### Computed lattice parameter a and band gap for a set of crystals of space group P31m that contain nitrogen

For 14 crystals of space group P31m that contain nitrogen, the lattice parameter a and band gap given below were obtained from r2SCAN calculations performed with the unnamed code. Unlike the other columns, the mean atomic mass is determined by the formula alone and is not a result of the calculations.

```
crystal	a (Å)	mean atomic mass (u)	band gap (eV)
Al6PN5	5.6003	21.9	3.856
AlGa5N6	5.4890	38.3	2.753
Sc3Al3GaB5N12	5.1681	21.2	2.557
Zr2TiZn3N6	5.5693	42.5	2.048
Al3GaIn2N6	5.6424	38.7	1.962
ScAl2In3N6	5.8692	44.0	1.707
Ga6AsN5	5.7459	46.9	1.440
AlGa2In3N6	5.7886	49.6	0.948
GaIn5N6	6.0380	60.7	0.292
Ga6As3P2N	6.5887	59.9	0.224
HfWCN	5.1739	97.1	0.000
In6As5N	7.2292	89.8	0.000
Ga6As3PN2	6.3997	58.5	0.000
Hf3W3C5N	5.2423	96.8	0.000
```

As a rule, though not without exceptions, crystals whose mean atomic mass is higher have a smaller band gap. An exception is GaIn5N6: its mean atomic mass (60.7 u) is higher than that of Ga6As3PN2 (58.5 u), yet its band gap (0.292 eV) is larger than that of Ga6As3PN2 (0.000 eV). Averaged over the 6 crystals that contain aluminium, the band gap is 2.297 eV, and over the others 0.500 eV.